**Calculated outward shift of the neighbours and maximum atomic spin moment for point defects in crystals that contain oxygen**

What follows is a table of outward shift of the neighbours and maximum atomic spin moment for 10 point defects in crystals that contain oxygen, computed with PBE in Quantum ESPRESSO.

```
crystal   crystal structure                                                                 defect  mean outward shift of neighbours (Å)  max. spin moment of an atom (μB)
V2Cr2O7                C2/m                                     V-on-Cr antisite, cell of 33 atoms                                  0.00                               2.5
GeSn3O8                Cmmm                             Sn vacancy (site 2 of 2), cell of 23 atoms                                  0.11                               0.5
KLaTi2O6               Amm2                                           Ti vacancy, cell of 29 atoms                                  0.15                               0.6
InAgO2                 R-3m                                    Ag-on-In antisite, cell of 28 atoms                                  0.03                               0.6
BaO2                 I4/mmm                                           Ba vacancy, cell of 23 atoms                                  0.08                               0.2
LiTaO3                  R3c                                    Li-on-Ta antisite, cell of 40 atoms                                  0.12                               0.8
GaIn3O6                  R3                             In vacancy (site 2 of 3), cell of 39 atoms                                  0.18                               0.5
CdO             zinc blende                                           Cd vacancy, cell of 31 atoms                                  0.27                               0.3
V2Mn2O7                C2/m                              O vacancy (4-fold site), cell of 32 atoms                                  0.24                               3.8
BaTiO3                 P4mm  Ti vacancy, −2.4% biaxial strain in the (001) plane, cell of 29 atoms                                  0.23                               0.5
```

The outward shift of the neighbours is largest for the Cd vacancy in CdO (0.27 Å) and smallest for the V-on-Cr antisite in V2Cr2O7 (0.00 Å). There is no clear pattern linking the maximum atomic spin moment to the outward shift of the neighbours in these data.